**Computed mean nearest-neighbour distance and ionisation energy for films with (11-20) faces that contain carbon**

The mean nearest-neighbour distance and ionisation energy shown here for 13 films with (11-20) faces that contain carbon come from PBE calculations run in the unnamed plane-wave code.

```
crystal,crystal structure,film,mean nearest-neighbour distance (Å),ionisation energy (eV)
In2CS(11-20),R3m,7.7 Å,2.26,4.920
SiGe6C(11-20),P3m1,7.7 Å,2.26,4.366
GeSn4C3(11-20),R3m,3.8 Å,2.16,4.809
In2CO(11-20),R3m,7.4 Å,2.15,4.819
Si3Ge2SnC2(11-20),P3m1,9.1 Å,2.03,4.405
Si2Ge5C3(11-20),R3m,6.9 Å,2.02,4.540
Al2CS(11-20),R3m,10.4 Å,2.02,4.754
Si2GeSnC2(11-20),P3m1,5.3 Å,1.98,4.525
Si2GeC(11-20),P3m1,3.5 Å,1.93,4.494
SiGeSn3C3(11-20),R3m,3.6 Å,1.93,4.300
VSiC2(11-20),P3m1,7.8 Å,1.86,4.388
WSi3C4(11-20),P3m1,6.2 Å,1.84,4.932
KCaCO3F(11-20),P-6m2,12.9 Å,1.78,5.704
```

In this table, the mean nearest-neighbour distance and the ionisation energy don't seem to be related in any clear way. The mean ionisation energy is 4.494 eV across the 8 crystals that contain silicon, compared with 5.001 eV across the others. At 5.704 eV, the ionisation energy of KCaCO3F(11-20) is the highest ionisation energy here. The lowest ionisation energy is that of SiGeSn3C3(11-20), at 4.300 eV.